Crystals of space group Cm that contain tellurium: band gap, volume per atom and density

The table lists band gap, volume per atom and density for 14 crystals of space group Cm that contain tellurium, calculated with PBE in the unnamed code. PBE tends to overestimate volumes slightly. The densities are therefore usually slightly below the measured ones.

| crystal | band gap (eV) | volume per atom (Å³) | density (g/cm³) |
|---|---|---|---|
| Ge2Sb2Te5 | 0.00 | 32.2 | 5.9 |
| GeSnSb2Te5 | 0.00 | 33.4 | 5.9 |
| ZnHg2Te2S | 0.00 | 30.7 | 6.8 |
| Hf4TeSe2S5 | 0.16 | 25.1 | 6.4 |
| Cd5Te4S | 0.27 | 34.1 | 5.4 |
| Cd5Te4Se | 0.34 | 34.9 | 5.5 |
| Ge3PbTeSe3 | 0.35 | 28.1 | 5.8 |
| Cd6TeSe2S3 | 0.44 | 28.8 | 5.1 |
| Zn4Cd2Te3S3 | 0.47 | 26.5 | 5.0 |
| Ge2SnTe2S | 0.60 | 27.7 | 5.5 |
| Sc2Ge2Te5 | 0.71 | 29.5 | 5.5 |
| Cd2Pb3Te3Se2 | 1.09 | 38.9 | 5.9 |
| Mg3Cd2Te3Se2 | 1.29 | 32.2 | 4.3 |
| Mg2ZnCdTe4 | 1.34 | 33.6 | 4.5 |

Mean band gap: 0.75 eV for the 7 entries that contain cadmium, 0.26 eV for the rest. Where the density is higher, the band gap is usually smaller. Counterexample: Cd2Pb3Te3Se2, density 5.9 g/cm³, band gap 1.09 eV, against Cd5Te4S, density 5.4 g/cm³, band gap 0.27 eV. The density is higher for Cd2Pb3Te3Se2, the band gap larger.